Table of change in volume per atom, distance to the site's neighbours and substitution energy for point defects in crystals that contain nitrogen

This table holds the change in volume per atom, distance to the site's neighbours and substitution energy of 13 point defects in crystals that contain nitrogen. The numbers come from PET-OMat-S+D3(BJ) calculations run in UPET 0.3.1.

<table>
<tr><th>crystal</th><th>crystal structure</th><th>defect</th><th>change in volume (%)</th><th>mean distance to neighbours (Å)</th><th>substitution energy (eV)</th></tr>
<tr><td>AgBC4N4</td><td>P-43m</td><td>Se-doped, cell of 40 atoms</td><td>1.3</td><td>1.6518</td><td>2.32</td></tr>
<tr><td>Ba3SrH6Se12N2</td><td>P-6</td><td>P-doped, cell of 24 atoms</td><td>−0.4</td><td>1.6397</td><td>0.72</td></tr>
<tr><td>ZrZnN2</td><td>P3m1</td><td>Si-doped, cell of 36 atoms</td><td>2.7</td><td>2.4778</td><td>4.08</td></tr>
<tr><td>Al3GaB2N6</td><td>Cm</td><td>Sn-doped, cell of 36 atoms</td><td>2.3</td><td>2.0193</td><td>4.63</td></tr>
<tr><td>Zr4Ru2N</td><td>Fd-3m</td><td>Ti-doped, cell of 28 atoms</td><td>−1.3</td><td>2.5998</td><td>−0.36</td></tr>
<tr><td>InN</td><td>wurtzite</td><td>Na-doped, cell of 48 atoms</td><td>0.3</td><td>2.3037</td><td>2.53</td></tr>
<tr><td>ScAlGa2N4</td><td>P-42m</td><td>Si-doped, cell of 32 atoms</td><td>−1.7</td><td>1.7860</td><td>−1.51</td></tr>
<tr><td>GaAl3N4</td><td>P-43m</td><td>Zn-doped, cell of 32 atoms</td><td>1.3</td><td>2.0221</td><td>4.04</td></tr>
<tr><td>Si2N2O</td><td>Cmc2_1</td><td>Ga-doped, cell of 30 atoms</td><td>1.8</td><td>1.8738</td><td>3.14</td></tr>
<tr><td>Ba3ZnN2O</td><td>P4/mmm</td><td>P-doped, cell of 28 atoms</td><td>4.1</td><td>2.1282</td><td>−0.03</td></tr>
<tr><td>BN</td><td>wurtzite</td><td>P-doped, cell of 36 atoms</td><td>5.0</td><td>1.7873</td><td>6.43</td></tr>
<tr><td>SiGe3N4O2</td><td>P1</td><td>S-doped, cell of 30 atoms</td><td>2.7</td><td>2.2405</td><td>1.91</td></tr>
<tr><td>AlN</td><td>P6_3/mmc</td><td>Ge-doped, cell of 32 atoms</td><td>0.8</td><td>1.9722</td><td>4.33</td></tr>
</table>

We find no clear link between change in volume per atom and distance to the site's neighbours in this data.

Each defect is neutral. Its energy counts atoms that are exchanged with the pure elements.